## Table of mean nearest-neighbour distance and shear modulus for crystals of space group Amm2

The table below lists the mean nearest-neighbour distance and shear modulus of 17 crystals of space group Amm2, calculated with MACE-MPA-0 in MACE 0.3.16.

```json
[
  {"crystal": "Ta2Ag2P3Cl3", "mean nearest-neighbour distance (Å)": 2.50, "shear modulus (GPa)": 25.2},
  {"crystal": "ScNbSn2O6", "mean nearest-neighbour distance (Å)": 2.01, "shear modulus (GPa)": 29.0},
  {"crystal": "ScZrAg5Hg", "mean nearest-neighbour distance (Å)": 2.97, "shear modulus (GPa)": 29.6},
  {"crystal": "Mg3CdO4", "mean nearest-neighbour distance (Å)": 2.01, "shear modulus (GPa)": 30.9},
  {"crystal": "Zn7CuO8", "mean nearest-neighbour distance (Å)": 1.99, "shear modulus (GPa)": 35.0},
  {"crystal": "Sr2ZrTiO6", "mean nearest-neighbour distance (Å)": 2.12, "shear modulus (GPa)": 46.6},
  {"crystal": "Li8SiSnO8", "mean nearest-neighbour distance (Å)": 1.88, "shear modulus (GPa)": 46.7},
  {"crystal": "Al3NiPtRh", "mean nearest-neighbour distance (Å)": 2.55, "shear modulus (GPa)": 47.2},
  {"crystal": "Fe2CoPd", "mean nearest-neighbour distance (Å)": 2.55, "shear modulus (GPa)": 54.4},
  {"crystal": "Y2Fe5Ni5", "mean nearest-neighbour distance (Å)": 2.52, "shear modulus (GPa)": 62.4},
  {"crystal": "FeRuP", "mean nearest-neighbour distance (Å)": 2.25, "shear modulus (GPa)": 64.4},
  {"crystal": "Co3Pd2PtSi3", "mean nearest-neighbour distance (Å)": 2.34, "shear modulus (GPa)": 70.7},
  {"crystal": "MnFeNiPdPt4", "mean nearest-neighbour distance (Å)": 2.68, "shear modulus (GPa)": 87.0},
  {"crystal": "Fe3Co2Ni7", "mean nearest-neighbour distance (Å)": 2.50, "shear modulus (GPa)": 98.2},
  {"crystal": "FeCoB2", "mean nearest-neighbour distance (Å)": 1.97, "shear modulus (GPa)": 150.6},
  {"crystal": "TaNb4N5", "mean nearest-neighbour distance (Å)": 2.23, "shear modulus (GPa)": 174.8},
  {"crystal": "W4Si7Ge", "mean nearest-neighbour distance (Å)": 2.61, "shear modulus (GPa)": 191.4}
]
```

In this table, the shear modulus and the mean nearest-neighbour distance show no clear relationship. In terms of mean nearest-neighbour distance, the extremes are ScZrAg5Hg (2.97 Å) and Li8SiSnO8 (1.88 Å).